**Table of Debye temperature, longitudinal speed of sound and Poisson's ratio for crystals of space group C2/c that contain oxygen**

For 9 crystals of space group C2/c that contain oxygen, the Debye temperature, longitudinal speed of sound and Poisson's ratio were calculated with SevenNet-0 using SevenNet, and the results are given below.

```
crystal	elastic Debye temperature (K)	longitudinal speed of sound (km/s)	Poisson's ratio
YMn2O4	425.7	6.005	0.329
FeTeO4F	329.6	4.296	0.259
LuScSi2O7	530.5	7.056	0.314
CeSnO4	422.2	5.727	0.309
FeSO4F	418.6	4.948	0.226
YScSi2O7	574.1	7.891	0.326
BaCuAgO2	241.0	3.813	0.334
ScInSi2O7	564.1	7.543	0.319
LaScHf2O7	274.1	4.843	0.387
```

A higher Debye temperature is, as a rule, accompanied by a higher longitudinal speed of sound. Compare FeTeO4F and LaScHf2O7: the Debye temperature is 329.6 K for FeTeO4F and 274.1 K for LaScHf2O7, while the longitudinal speed of sound is 4.296 km/s and 4.843 km/s. So the crystal with the higher Debye temperature here has the lower longitudinal speed of sound. The Debye temperature is highest for YScSi2O7 (574.1 K) and lowest for BaCuAgO2 (241.0 K). Splitting the table gives a mean Debye temperature of 556.2 K for the 3 crystals that contain silicon and 351.9 K for all others.